Calculations with HSE06@PBE in GPAW provide the minimum direct gaps of 13 crystals that contain tellurium, which are set out in the table below. The geometries were not relaxed anew here, but taken from an earlier relaxation with r2SCAN. The mean atomic mass requires no calculation, since it is fixed by the chemical formula alone.

```
crystal       structure  minimum direct gap (eV)  mean atomic mass (u)
K2TeOF4            Cmcm                     6.64                  37.2
Cs2K3LiTeO2       P-4m2                     1.98                  61.1
Mg2Zn2Te3S         Pmm2                     2.01                  74.3
Zn5Te2Se3          Imm2                     1.64                  81.9
Zn6Te4SeS          C222                     1.90                  84.5
MgCdTe2            P3m1                     2.04                  98.0
Zn2CdTe3         Cmc2_1                     1.83                 104.3
ZnCdTe2           P-4m2                     1.58                 108.2
Cd6HgTe6Se           Cm                     1.02                 122.8
Mg2Cd3Hg3Te8       P222                     1.19                 125.5
Bi3SbTe3Se3          Cm                     0.84                 136.8
SnPb2Te2Se           Cm                     0.72                 144.5
HgPbTeSe           P3m1                     0.60                 153.6
```

Within this set, K2TeOF4 has the largest minimum direct gap, at 6.64 eV, whereas HgPbTeSe has the smallest minimum direct gap, at 0.60 eV. As a rough tendency, rather than a strict rule, the minimum direct gap is smaller for those crystals whose mean atomic mass is higher.

The comparison between MgCdTe2 and Cs2K3LiTeO2 does not fit this picture. The mean atomic mass of MgCdTe2 is 98.0 u, higher than the 61.1 u of Cs2K3LiTeO2, but the minimum direct gap of MgCdTe2 is larger, at 2.04 eV compared with 1.98 eV. The 6 crystals that contain selenium have a mean minimum direct gap of 1.12 eV, while the remaining ones have a mean of 2.47 eV.